# Calculated values of longitudinal speed of sound, minimum optical phonon frequency and maximum zone-centre phonon frequency without LO shift for crystals of space group Amm2

The following table holds the longitudinal speed of sound, minimum optical phonon frequency and maximum zone-centre phonon frequency without LO shift of 14 crystals of space group Amm2. Each value was obtained from a PET-OMAD-S calculation in UPET.

```
crystal	longitudinal speed of sound (km/s)	min. optical phonon at Γ (cm⁻¹)	max. phonon at Γ, no LO shift (cm⁻¹)
Y2GaSn2Bi	3.40	35.0	182.40
Cu3AgPt2	4.16	88.6	213.15
Ta3WMo2	4.47	101.8	233.28
Cu8SbAs3	4.27	42.2	235.54
Mg3ZnTeSe2S	4.30	36.1	315.49
AlIn3Sb2P2	4.16	36.1	357.15
VWSi3Ge	6.87	155.7	407.00
Zr3HfSi8	6.60	136.0	438.03
HfTiSi4	6.42	152.8	445.91
Zr2TiNbSi8	7.24	154.3	449.51
Ti3W3Si4	6.12	97.8	486.80
HfTaNb4N6	6.86	131.4	649.74
Ta2WCN2	6.22	157.9	747.95
Ta5NbC3N3	6.18	134.8	771.25
```

The longitudinal speed of sound is highest for Zr2TiNbSi8 (7.24 km/s). It is lowest for Y2GaSn2Bi (3.40 km/s). Crystals with a higher minimum optical phonon frequency tend to have a higher longitudinal speed of sound as well. Compare Ta2WCN2 with HfTaNb4N6. The minimum optical phonon frequency is 157.9 cm⁻¹ for Ta2WCN2 and 131.4 cm⁻¹ for HfTaNb4N6. The longitudinal speed of sound, however, is 6.22 km/s for Ta2WCN2 and 6.86 km/s for HfTaNb4N6, so it is lower for Ta2WCN2. A further exception appears when Cu3AgPt2 is compared with Mg3ZnTeSe2S. Here Cu3AgPt2 shows the higher minimum optical phonon frequency (88.6 cm⁻¹ against 36.1 cm⁻¹). Yet its longitudinal speed of sound of 4.16 km/s is lower than the 4.30 km/s found for Mg3ZnTeSe2S. Averaged over the 5 crystals that contain silicon, the longitudinal speed of sound is 6.65 km/s. For the remaining crystals the mean is 4.89 km/s.